Using ABINIT 10.8.3 with PBE+D3(BJ), we obtained the volume per atom and band gap of 6 crystals that contain potassium, listed below.

| crystal | structure | volume per atom (Å³) | band gap (eV) |
|---|---|---|---|
| KI | rock salt | 43.1 | 4.017 |
| K4I3Cl | Pm-3m | 40.7 | 4.176 |
| K2ICl | P4/mmm | 37.8 | 4.343 |
| KBr | rock salt | 35.4 | 4.479 |
| K4ICl3 | Pm-3m | 34.4 | 4.657 |
| KCl | rock salt | 31.0 | 5.208 |

- The band gap is largest for KCl (5.208 eV) and smallest for KI (4.017 eV).
- Sorting the crystals by the band gap gives exactly the reverse of their order by the volume per atom.
- In the series KCl 5.208 eV, KBr 4.479 eV, KI 4.017 eV, only one element changes, moving down its group, and the band gap decreases every time.

Band gaps calculated with PBE+D3(BJ) are usually smaller than measured ones.